Calculated values of the elastic constant C44 and volume per atom follow for 6 crystals of space group P3m1. The method is r2SCAN, and the program is VASP.

```
crystal    C44 (GPa)  volume per atom (Å³)
GaIn2SbP2         30                26.718
Ga2SbAs           31                25.805
Si5Sn             51                22.313
GaAlSb2           26                29.209
Cd2HgSeS2         13                26.806
ScGa2N3           39                12.463
```

The volume per atom ranges from 12.463 Å³ for ScGa2N3 to 29.209 Å³ for GaAlSb2. Crystals with a larger volume per atom mostly have a lower elastic constant C44. Si5Sn and ScGa2N3 run against this tendency. Si5Sn has the larger volume per atom, 22.313 Å³ against 12.463 Å³, but its elastic constant C44, 51 GPa, is higher than the 39 GPa of ScGa2N3. For GaIn2SbP2, the volume per atom is 26.718 Å³ and the elastic constant C44 is 30 GPa. For Cd2HgSeS2, these are 26.806 Å³ and 13 GPa. The volume per atom is nearly the same, the elastic constant C44 clearly is not. The 3 crystals that contain antimony have a mean volume per atom of 27.244 Å³. The others have a mean of 20.527 Å³.